# A table of distance to the site's neighbours and change in volume per atom for point defects in crystals that contain gallium

Using SevenNet with SevenNet-l3i5, the distance to the site's neighbours and change in volume per atom of 10 point defects in crystals that contain gallium were calculated, and they are listed in the following table.

| crystal | crystal structure | defect | mean distance to neighbours (Å) | change in volume (%) |
|---|---|---|---|---|
| GaSb | zinc blende | Sn-doped, cell of 32 atoms | 2.675 | -0.2 |
| ZrTi2Ga4 | I4/mmm | Hf-doped, cell of 28 atoms | 2.799 | -0.2 |
| Al2Ga4As5P | P3m1 | Ti-doped, cell of 36 atoms | 2.489 | 0.3 |
| ScZnGaO4 | R3m | N-doped, cell of 28 atoms | 2.102 | 0.5 |
| GaInP2 | R3m | 6.25% Ge | 2.545 | 1.0 |
| GaMo2C | P6_3/mmc | Sn-doped, cell of 32 atoms | 2.972 | 1.3 |
| Ga5Sb3As2 | R3m | 20% Ge | 2.664 | 1.8 |
| GaB2P3 | Cmc2_1 | Sn-doped, cell of 24 atoms | 2.526 | 1.9 |
| GaN | wurtzite | 5.56% Cl | 2.374 | 4.7 |
| GaIn2As3 | P3m1 | 16.7% Te | 2.962 | 5.6 |

For these crystals, knowing the distance to the site's neighbours says little about the change in volume per atom. The largest distance to the site's neighbours belongs to Sn-doped GaMo2C, at 2.972 Å, while N-doped ScZnGaO4 has the smallest, at 2.102 Å.